### Results for films with (110) faces: mean nearest-neighbour distance and electron affinity

In the table I have put together the mean nearest-neighbour distance and electron affinity of 10 films with (110) faces. I calculated every value myself in VASP 6.6.1 at the PBEsol level.

```json
[
  {"crystal": "BPC2(110)", "crystal structure": "P222_1", "film": "5.7 Å", "mean nearest-neighbour distance (Å)": 1.60, "electron affinity (eV)": 4.588},
  {"crystal": "MgSiAs2(110)", "crystal structure": "I-42d", "film": "8.4 Å", "mean nearest-neighbour distance (Å)": 2.39, "electron affinity (eV)": 4.348},
  {"crystal": "TiO2(110)", "crystal structure": "I4_1/amd", "film": "6.7 Å", "mean nearest-neighbour distance (Å)": 1.84, "electron affinity (eV)": 4.335},
  {"crystal": "Al2SbAs(110)", "crystal structure": "–", "film": "8 Å, Sb at the surface", "mean nearest-neighbour distance (Å)": 2.48, "electron affinity (eV)": 4.321},
  {"crystal": "Cd3TeSe2(110)", "crystal structure": "Cmc2_1", "film": "8.7 Å", "mean nearest-neighbour distance (Å)": 2.61, "electron affinity (eV)": 4.140},
  {"crystal": "MgTe(110)", "crystal structure": "rock salt", "film": "8.4 Å", "mean nearest-neighbour distance (Å)": 2.79, "electron affinity (eV)": 3.961},
  {"crystal": "MgCdSe2(110)", "crystal structure": "I-42d", "film": "4.2 Å", "mean nearest-neighbour distance (Å)": 2.52, "electron affinity (eV)": 3.656},
  {"crystal": "MgS(110)", "crystal structure": "rock salt", "film": "14.6 Å", "mean nearest-neighbour distance (Å)": 2.52, "electron affinity (eV)": 3.315},
  {"crystal": "EuS(110)", "crystal structure": "rock salt", "film": "4.0 Å", "mean nearest-neighbour distance (Å)": 2.72, "electron affinity (eV)": 2.374},
  {"crystal": "RbKIBr(110)", "crystal structure": "P4/mmm", "film": "6.9 Å", "mean nearest-neighbour distance (Å)": 3.40, "electron affinity (eV)": 1.683}
]
```

The mean nearest-neighbour distance and the electron affinity mostly move in opposite directions: when the mean nearest-neighbour distance is larger, the electron affinity is usually smaller. For MgTe(110) and MgS(110), the relation is reversed. The mean nearest-neighbour distance of MgTe(110) is larger (2.79 Å against 2.52 Å), but its electron affinity is larger (3.961 eV against 3.315 eV).